## Values of mean nearest-neighbour distance, density and formation energy for crystals that contain tin

Each row of the table is one of 14 crystals that contain tin. The columns hold mean nearest-neighbour distance, density and formation energy, and these were computed in CP2K 2026.2 with PBE.

```
crystal,structure,mean nearest-neighbour distance (Å),density (g/cm³),formation energy (eV/atom)
Ge3Sn2Te5,C2/m,3.0362,6.14,-0.157
Si7Ge2Sn2C,Cm,2.2742,3.84,0.275
Si4Ge11Sn,Pm,2.4490,4.50,0.050
Rb2Sn2O3,R-3m,2.4053,4.28,-1.327
Sr3Nb2SnO9,P4/mmm,2.2120,5.66,-2.552
SiSnPbC,Cm,2.2816,6.54,0.613
Si2GeSn,P2_1/m,2.4604,4.11,0.115
Sr2SnS4,Ama2,2.5808,3.54,-1.404
Ge2SnS6,C2,2.2795,3.26,-0.222
Sn2Sb2Se5,Cm,2.7764,5.43,-0.290
Ti2SnPb3O9,P4mm,2.0445,7.44,-1.964
AuSn2Sb2,Aea2,2.9572,8.24,0.052
Ge5Sn3,Cm,2.5758,5.22,0.072
Si2SnPbC2,Cm,2.0992,5.88,0.469
```

For the mean nearest-neighbour distance, the two ends of the range are Ge3Sn2Te5 and Ti2SnPb3O9. Ge3Sn2Te5 sits at the top with 3.0362 Å, and Ti2SnPb3O9 sits at the bottom with 2.0445 Å. Knowing the mean nearest-neighbour distance of a crystal here tells us little about its formation energy. The two are not clearly related. Sr2SnS4 and Ge5Sn3 have nearly the same mean nearest-neighbour distance, 2.5808 Å and 2.5758 Å. Their values of formation energy, however, differ clearly: −1.404 eV/atom against 0.072 eV/atom.